For each of 15 point defects in crystals that contain sulfur, the table gives the maximum atomic spin moment and maximum gap near the Fermi level, computed with r2SCAN using the unnamed code. Each structure had first been relaxed with PBE, a separate method from that used for the calculations themselves.

| crystal | crystal structure | defect | max. spin moment of an atom (μB) | max. gap near the Fermi level (eV) |
|---|---|---|---|---|
| Cr4AlCuS8 | F-43m | Cr vacancy, cell of 27 atoms | 2.7 | 0.20 |
| PbS | rock salt | S-on-Pb antisite, cell of 32 atoms | 0.5 | 0.31 |
| Ga4GeS8 | C2/m | As-doped, cell of 39 atoms | 0.3 | 0.52 |
| NbAu3Se3S | R3m | Mo-doped, cell of 32 atoms | 0.6 | 0.58 |
| FeBiSO2 | P4mm | Bi-on-Fe antisite, cell of 30 atoms | 3.6 | 0.59 |
| Ga2Te2S | Cc | Ga vacancy (next to 1 S and 3 Te), cell of 39 atoms | 0.1 | 0.63 |
| GaInS3 | R3c | In vacancy, cell of 29 atoms | 0.3 | 0.65 |
| HgS | P3_221 | Sb-doped, cell of 24 atoms | 0.3 | 0.68 |
| MgZnCd2S2O2 | Amm2 | N-doped, cell of 32 atoms | 0.5 | 0.96 |
| AgBiP2S6 | – | Pb-doped, sheet, cell of 30 atoms | 0.1 | 1.04 |
| KCrP2S7 | C2 | 14.3% As | 2.7 | 1.18 |
| WS2 | – | V-doped, sheet, cell of 36 atoms | 0.5 | 1.32 |
| MnS | Cmc2_1 | S vacancy, cell of 31 atoms | 4.2 | 1.71 |
| Al2S3 | Cc | N-doped, cell of 30 atoms | 0.6 | 2.23 |
| KNaH2S2 | Pm | H vacancy (site 2 of 2), cell of 35 atoms | 0.7 | 2.77 |

No crystal in the table has a maximum gap near the Fermi level above that of the H vacancy in KNaH2S2, which comes to 2.77 eV, and none falls below that of the Cr vacancy in Cr4AlCuS8, at 0.20 eV. There is no obvious pattern linking the maximum atomic spin moment to the maximum gap near the Fermi level in this set.